The table lists 12 crystals of space group P4_2/mnm that contain phosphorus together with their volume per atom and lattice parameter c. All values were calculated with PBE in VASP.

```
crystal  volume per atom (Å³)  c (Å)
LuV4P2                   14.8   3.34
HfCo4P2                  11.9   3.51
DyCo4P2                  12.6   3.54
TbCo4P2                  12.7   3.54
HfNi4P2                  12.2   3.56
SmCo4P2                  12.9   3.56
TmNi4P2                  12.7   3.59
HoNi4P2                  12.8   3.60
DyNi4P2                  12.9   3.61
TbNi4P2                  13.0   3.61
ZrFe4P2                  12.2   3.63
ZrMn4P2                  12.3   3.65
```

Of all the crystals, ZrMn4P2 has the largest lattice parameter c, with 3.65 Å. At the other end stands LuV4P2, with 3.34 Å. We look for a trend between the volume per atom and the lattice parameter c. This table shows none.